The table lists mean nearest-neighbour distance, layer spacing, energy above the bulk and band gap for 7 sheets that contain tungsten, calculated with r2SCAN+D3(BJ)-ATM in the unnamed code.

| crystal | form | mean nearest-neighbour distance (Å) | layer spacing (Å) | energy above the bulk (J/m²) | band gap (eV) |
|---|---|---|---|---|---|
| VWS4 | 3 layers | 2.359 | 6.087 | 0.376 | 0.000 |
| TaWS4 | 2 layers | 2.421 | 6.126 | 0.359 | 0.000 |
| WS2 | 5 layers | 2.406 | 6.270 | 0.333 | 1.202 |
| WSeS | 3 layers | 2.448 | 6.467 | 0.373 | 1.010 |
| W2SeS3 | 2 layers | 2.424 | 6.495 | 0.337 | 1.564 |
| WMoSe4 | 5 layers | 2.526 | 6.598 | 0.331 | 1.152 |
| WTeS | 4 layers | 2.522 | 6.728 | 0.538 | 0.000 |

As a rule, the entries with larger band gaps show lower energies above the bulk. W2SeS3 and WMoSe4 go against this: W2SeS3 has the larger band gap (1.564 eV against 1.152 eV), yet its energy above the bulk is higher, 0.337 J/m² against 0.331 J/m².